Table of lattice parameter a and Debye temperature for crystals with the fluorite structure

For each of 6 crystals with the fluorite structure, the lattice parameter a and Debye temperature were calculated with PW91 using SIESTA and are given in the table below.

```
crystal   a (Å)  elastic Debye temperature (K)
VH2      4.2070                            805
NbH2     4.5613                            565
LaH2     5.6568                            344
SrCl2    7.0437                            233
SrBr2    7.4508                            163
SrI2     8.0600                            126
```

The lattice parameter a is largest for SrI2, at 8.0600 Å, and smallest for VH2, at 4.2070 Å. Ranking the crystals by lattice parameter a reverses their ranking by Debye temperature exactly.

Averaged over the 3 crystals that contain hydrogen, the lattice parameter a is 4.8084 Å. Over the remaining crystals it is 7.5182 Å. Series with one element exchanged down a group: SrCl2 7.0437 Å, SrBr2 7.4508 Å, SrI2 8.0600 Å. The lattice parameter a rises at each step.